# Computed minimum optical phonon frequency, volume per atom and maximum zone-centre phonon frequency without LO shift for a set of crystals of space group Fm-3m

The following table gives calculated values for the minimum optical phonon frequency, volume per atom and maximum zone-centre phonon frequency without LO shift of 8 crystals of space group Fm-3m. The calculations were carried out in UPET 0.3.1 with PET-MAD-S 1.6.

\begin{tabular}{lrrr}
\hline
crystal & min. optical phonon at Γ (cm⁻¹) & volume per atom (Å³) & max. phonon at Γ, no LO shift (cm⁻¹) \\
\hline
AlPb2PS6 & -165.28 & 20.238 & 369 \\
KInAg2F6 & -158.97 & 17.553 & 580 \\
Na2ScAuF6 & -145.24 & 17.036 & 568 \\
Na2PbClF6 & -125.62 & 21.160 & 490 \\
K2PbClF6 & -110.14 & 21.204 & 496 \\
ScPb2PSe6 & -109.34 & 25.274 & 251 \\
Rb2PbClF6 & -91.15 & 21.771 & 494 \\
Sr2VAlO6 & 145.68 & 10.928 & 813 \\
\hline
\end{tabular}

When we compare maximum zone-centre phonon frequency without LO shift and volume per atom, we find that they tend to move in opposite directions: a higher maximum zone-centre phonon frequency without LO shift mostly goes with a smaller volume per atom. The tendency does not hold for every pair. Compare K2PbClF6 and AlPb2PS6: K2PbClF6 has the higher maximum zone-centre phonon frequency without LO shift (496 cm⁻¹ against 369 cm⁻¹), while its volume per atom is larger (21.204 Å³ against 20.238 Å³). In the table of phonon frequencies, a negative value should be read as an imaginary frequency. Such a frequency indicates that the structure is not stable in this form.